### Band gap and Poisson's ratio of crystals of space group R-3m

This table gives band gap and Poisson's ratio for 10 crystals of space group R-3m, all values calculated with r2SCAN in VASP 6.6.1.

| crystal | band gap (eV) | Poisson's ratio |
|---|---|---|
| AlAu | 0.00 | 0.416 |
| CaHgO2 | 2.64 | 0.402 |
| InAgO2 | 0.70 | 0.384 |
| AlCuSe2 | 1.35 | 0.367 |
| MnPt | 0.00 | 0.346 |
| MgCd | 0.00 | 0.344 |
| AgInTe2 | 0.00 | 0.339 |
| YTlSe2 | 1.58 | 0.255 |
| GaIn3H12 | 0.87 | 0.182 |
| MoB3 | 0.00 | 0.174 |

MoB3 has the lowest Poisson's ratio (0.174), and AlAu the highest (0.416). Band gap and Poisson's ratio are not clearly related in these crystals.